The following table summarises the lattice parameter a, lattice parameter b and density of 6 crystals of space group F222 that contain aluminium, each calculated with MACE-MPA-0 as implemented in MACE 0.3.16.

```
crystal     a (Å)  b (Å)  density (g/cm³)
TiAl4W     4.9932   8.25             6.01
TiAl4Mo    4.9799   8.28             4.42
NbAl4Mo    5.0105   8.30             5.13
TiNbAl4    5.1494   8.40             4.11
HfVAl2Sb2  5.3781   9.10             7.59
ScVAl2Sb2  5.4125   9.15             5.54
```

The largest lattice parameter b in the table belongs to ScVAl2Sb2, with 9.15 Å, and the smallest lattice parameter b to TiAl4W, with 8.25 Å. In most cases, a larger lattice parameter a goes together with a larger lattice parameter b. A comparison of TiAl4W with TiAl4Mo runs against this tendency: TiAl4W has a larger lattice parameter a (4.9932 Å against 4.9799 Å), and yet its lattice parameter b, 8.25 Å, is smaller than the 8.28 Å of TiAl4Mo. The 3 crystals that contain titanium have a mean lattice parameter b of 8.31 Å, compared with 8.85 Å for the remaining crystals.